The following table contains formation energy and maximum atomic spin moment for 9 crystals that contain rhodium. The values were calculated with VASP at the PBE+U level. Mean atomic masses are obtained from the formulas alone and were not calculated.

\begin{tabular}{lrrr}
\hline
crystal & formation energy (eV/atom) & max. spin moment of an atom (μB) & mean atomic mass (u) \\
\hline
Eu2Ag7Rh3 (P2/m) & -0.097 & 6.73 & 113.98 \\
Gd2Zn2CuRh (Pnma) & -0.476 & 6.97 & 101.95 \\
Eu2Rh5Si4 (Fmmm) & -0.865 & 6.71 & 84.62 \\
Zn4FeRhO7 (P6\_3/mmc) & -1.612 & 4.29 & 40.94 \\
CoRhBO4 (Pnma) & -1.790 & 2.71 & 33.81 \\
ZnCrRhO4 (P4\_322) & -1.811 & 2.94 & 40.61 \\
NiAgRhF6 (P4\_2nm) & -1.833 & 1.85 & 42.61 \\
Mg2NiRhO5 (Cc) & -1.938 & 1.79 & 32.25 \\
LiFeRhF6 (P4\_2nm) & -2.438 & 3.79 & 31.08 \\
\hline
\end{tabular}

- Among the crystals listed, Gd2Zn2CuRh has the largest maximum atomic spin moment, at 6.97 μB, and Mg2NiRhO5 the smallest, at 1.79 μB.
- The formation energy is mostly higher where the maximum atomic spin moment is larger.
- An exception is formed by LiFeRhF6 and CoRhBO4: the maximum atomic spin moment of LiFeRhF6 (3.79 μB) is larger than that of CoRhBO4 (2.71 μB), yet its formation energy (-2.438 eV/atom) is lower than that of CoRhBO4 (-1.790 eV/atom).
- A mean maximum atomic spin moment of 2.93 μB is found for the 4 crystals that contain oxygen, compared with 5.21 μB for the remainder.